**Work function and density of states near the Fermi level of films with (11-20) faces: calculated values**

Calculated values of the work function and density of states near the Fermi level are reported here for 7 films with (11-20) faces. All calculations were carried out in SIESTA 5.4.2 at the PBEsol level. The structures used here had been relaxed beforehand with PBE.

```
crystal           crystal structure   film  work function (eV)  DOS within 0.2 eV of the Fermi level (states/eV per atom)
TaC(11-20)                  WC type  6.1 Å               3.691                                                       0.45
LiHfGa(11-20)                 P-6m2  6.6 Å               3.712                                                       1.12
TaNbN2(11-20)                 P-6m2  6.0 Å               3.721                                                       0.59
CoNiRu(11-20)                  P3m1  3.9 Å               4.179                                                       1.69
TiNb2MoN4(11-20)              P-6m2  7.3 Å               3.452                                                       0.67
CoCu(11-20)                 WC type  6.2 Å               4.227                                                       1.15
RuMo(11-20)                 WC type  9.7 Å               3.960                                                       1.06
```

Crystals with a larger work function tend to have a higher density of states near the Fermi level as well. Against the trend, a larger work function is found for TaC(11-20) than for TiNb2MoN4(11-20) (3.691 eV and 3.452 eV), whereas the density of states near the Fermi level of TaC(11-20) is lower: 0.45 states/eV per atom, compared with 0.67 states/eV per atom. Of all entries, CoCu(11-20) has the largest work function, at 4.227 eV, while TiNb2MoN4(11-20) has the smallest, at 3.452 eV. For LiHfGa(11-20) and TaNbN2(11-20), the work functions of 3.712 eV and 3.721 eV are close, whereas the densities of states near the Fermi level, 1.12 states/eV per atom and 0.59 states/eV per atom, are not.